### Table of minimum direct gaps for crystals that contain antimony

I ran HSE06@PBE calculations in GPAW for 9 crystals that contain antimony. The table gives their minimum direct gaps. The structures were not relaxed with the method used here. That step was done with PBE. The mean atomic mass is simply taken from the composition. Keep in mind that these calculations say nothing about whether each crystal can actually be made. A few are known only on paper.

```
crystal,mean atomic mass (u),minimum direct gap (eV)
Sb4Te3S3 (C2/m),97,0.7
Al2GaInSb4 (Cm),91,0.7
Al2BiSb (P-4m2),96,0.9
Al3Sb2As (P-4m2),67,1.4
BiSbO4 (Cmmm),66,3.2
SbPO5 (Cc),33,3.2
Bi3SbO7 (P-1),78,3.5
Li2TaSbO6 (P4/m),41,4.2
Ca4B3SbO10 (Cm),26,4.9
```

Al3Sb2As and BiSbO4 have nearly the same mean atomic mass, 67 u and 66 u. Their minimum direct gap differs clearly, 1.4 eV against 3.2 eV. Crystals with a higher mean atomic mass mostly have a smaller minimum direct gap. It is a tendency, not a strict rule. Bi3SbO7 is one case that doesn't fit. Its mean atomic mass of 78 u is higher than the 66 u of BiSbO4. Its minimum direct gap of 3.5 eV is larger than the 3.2 eV of BiSbO4.